The calculations used r2SCAN in the unnamed plane-wave code and cover 9 crystals that contain yttrium. For each, the table gives the band gap and Young's modulus.

```
crystal             band gap (eV)  Young's modulus (GPa)
LaYAl2O6 (P4/mmm)            3.68                    358
YSc3InN5 (I4mm)              0.57                    331
LaYGa2O6 (P4/mmm)            3.56                    288
Gd3YSc4O12 (Pm)              4.51                    228
YSc2InO6 (R3)                4.55                    191
Y3ScPt4Bi4 (P-43m)           0.00                    121
YTiGa (P4/nmm)               0.00                    110
Y3ScCu4 (Im-3m)              0.00                     96
Y4Bi3Sb (Pm-3m)              0.00                     93
```

In most cases, the crystals with the larger band gap also have the higher Young's modulus. A departure from this pattern appears for YSc2InO6 and YSc3InN5. The band gap is larger for YSc2InO6 (4.55 eV) than for YSc3InN5 (0.57 eV), yet the Young's modulus is lower for YSc2InO6 (191 GPa) than for YSc3InN5 (331 GPa). A mean band gap of 4.08 eV is found for the 4 crystals that contain oxygen, while the other crystals average 0.11 eV.